The table lists the net spin moment per atom and degree of spin polarisation near the Fermi level of 11 crystals that contain manganese, calculated with rSCAN in VASP. The geometries used here were taken from earlier relaxations with PBE.

| crystal | structure | net moment per atom (μB) | degree of spin polarisation (%) |
|---|---|---|---|
| MnGaCo2 | Heusler | 1.112 | 10 |
| Zr2MnAl | Heusler | 0.981 | 18 |
| MnCoB8 | P2/m | 0.174 | 23 |
| SrCaMn2Bi4 | P4mm | 1.104 | 29 |
| NbMnP2 | P-3m1 | 0.628 | 30 |
| Mn6Ga2CN | P4/mmm | 1.718 | 43 |
| LaMnSbO | P4/nmm | 1.079 | 43 |
| MnFeNi3Pd3 | P4mm | 1.274 | 45 |
| MnCo2Ni | I4/mmm | 2.000 | 64 |
| MnNi6Pt | P4/mmm | 1.065 | 69 |
| La2VMnO6 | P4/mmm | 0.600 | 100 |

In this set of crystals, the net spin moment per atom varied without any apparent dependence on the degree of spin polarisation near the Fermi level. Among these crystals, the degree of spin polarisation near the Fermi level reached its maximum of 100 % for La2VMnO6 and its minimum of 10 % for MnGaCo2.